Below are the electron affinity and minimum direct gap of 8 films that contain oxygen. All values come from calculations with LDA in SIESTA. The crystal structures were relaxed beforehand with PBE.

```
crystal         crystal structure    film  electron affinity (eV)  minimum direct gap (eV)
ZnSnO3(11-20)                 R3c   8.0 Å                   6.210                      0.8
TiWO5(100)                 Pmn2_1   7.6 Å                   5.081                      2.2
HfGeO4(001)                I4_1/a   7.9 Å                   4.369                      3.6
AlGaO3(100)                  C2/m  11.8 Å                   4.368                      2.8
YNbO4(001)                   P2/c   8.0 Å                   3.899                      3.5
HfO2(100)                  Pca2_1   7.9 Å                   3.397                      3.9
LiNbO3(11-20)                 R3c   5.2 Å                   3.097                      3.4
KCaCO3F(11-20)              P-6m2  10.3 Å                   1.710                      4.1
```

There is a general trend in the table. When the electron affinity is larger, the minimum direct gap is in most cases smaller. The trend does not hold for HfGeO4(001) and LiNbO3(11-20). Although HfGeO4(001) has the larger electron affinity, 4.369 eV compared with 3.097 eV, its minimum direct gap of 3.6 eV is larger than that of LiNbO3(11-20), 3.4 eV. No crystal in the table has a minimum direct gap above that of KCaCO3F(11-20), which is 4.1 eV, and none has one below that of ZnSnO3(11-20), which is 0.8 eV.